A survey of crystals of space group P-6m2 that contain selenium: computed volume per atom and density

For 18 crystals of space group P-6m2 that contain selenium, the volume per atom and density listed in the table are results of calculations carried out with UPET 0.3.1 at the PET-MAD-S 1.6 level. The column of mean atomic masses derives from the formulas and not from the calculations.

```
crystal	volume per atom (Å³)	density (g/cm³)	mean atomic mass (u)
TaPbSe2	24.805	9.1	136.5
Ta2SeS	16.231	12.1	118.2
Cd2TeSe	25.816	6.9	107.8
Ba3SeS2	34.117	4.5	92.5
YNbSeN2	15.665	6.1	57.8
Ni2SeS	14.181	6.7	57.1
NaNbSeS	19.104	4.9	56.7
YHSe	16.651	5.6	56.3
Y2Nb2SeSN4	15.295	5.8	53.1
Ti2SeS	16.000	5.4	51.7
Cu3SeO2	13.601	6.1	50.3
Ca2SeS	30.079	2.6	47.8
Ca3SeS2	24.349	3.0	43.9
Ti2P4Se	22.760	3.1	42.7
K6SeC	34.149	2.0	40.7
Mg3SeS2	18.875	3.2	36.0
Na2SeO	18.805	3.1	35.2
Na6SeC	22.267	2.1	28.6
```

Taken together, the entries show the density growing with the mean atomic mass in most cases, so that a higher mean atomic mass mostly goes with a higher density. One departure from the trend concerns Ba3SeS2 and Cu3SeO2. Although the mean atomic mass of Ba3SeS2 is higher, at 92.5 u compared with 50.3 u, its density is lower, 4.5 g/cm³ against 6.1 g/cm³.

Since density is the mean atomic mass divided by the volume per atom, the lower density of Ba3SeS2 relative to Cu3SeO2 despite its heavier atoms is accounted for by their larger volume per atom, 34.117 Å³ against 13.601 Å³. A similar exception appears for Ca2SeS and Mg3SeS2. Here Ca2SeS shows the higher mean atomic mass (47.8 u versus 36.0 u), and yet the density of Ca2SeS, 2.6 g/cm³, is lower than the 3.2 g/cm³ obtained for Mg3SeS2. That Ca2SeS is less dense than Mg3SeS2 even though its atoms are heavier is due to the room they take up, with a volume per atom of 30.079 Å³ compared with 18.875 Å³ for Mg3SeS2.